**A table of formation energy, volume per atom, band gap and effective electron mass for crystals of four elements**

The table lists the formation energy, volume per atom, band gap and effective electron mass of 13 crystals of four elements, calculated with r2SCAN in VASP.

```
crystal,formation energy (eV/atom),volume per atom (Å³),band gap (eV),electron mass (mₑ)
CsSnI2Br (Imma),-1.281,45.3,0.46,0.1
AlGaAg2Se4 (I-4),-0.640,24.7,1.28,0.1
ScAg2AsS4 (P2/m),-0.739,19.2,0.40,0.2
SiGe2SnO8 (Pmmn),-2.061,9.6,2.57,0.3
Ag10SbPS8 (Cm),-0.168,20.8,1.11,0.3
LaAl2BiO6 (R32),-2.988,10.8,3.22,0.3
Sc3Al4GaN8 (Cm),-1.564,11.9,3.63,0.4
HgPb2B2O6 (R-3m),-1.664,13.4,2.08,0.4
Y2MgP2Br2 (R3m),-1.534,28.7,1.60,0.4
CsRbPdBr6 (F-43m),-1.294,33.3,0.79,0.5
SrCaZr2O6 (Cmmm),-3.591,13.6,3.82,0.6
BaHfSi3O9 (P-6c2),-3.370,14.2,5.34,0.6
BaMgTe2O7 (Ama2),-2.026,14.1,2.71,1.0
```

The band gap ranges from 0.40 eV for ScAg2AsS4 to 5.34 eV for BaHfSi3O9. Crystals with a larger band gap tend to have a lower formation energy. Compared with SiGe2SnO8, Sc3Al4GaN8 has a larger band gap (3.63 eV against 2.57 eV) but a higher formation energy (−1.564 eV/atom against −2.061 eV/atom), contrary to the trend. Splitting the table into the 6 crystals that contain oxygen and the rest gives a mean band gap of 3.29 eV for the first group and 1.32 eV for the second.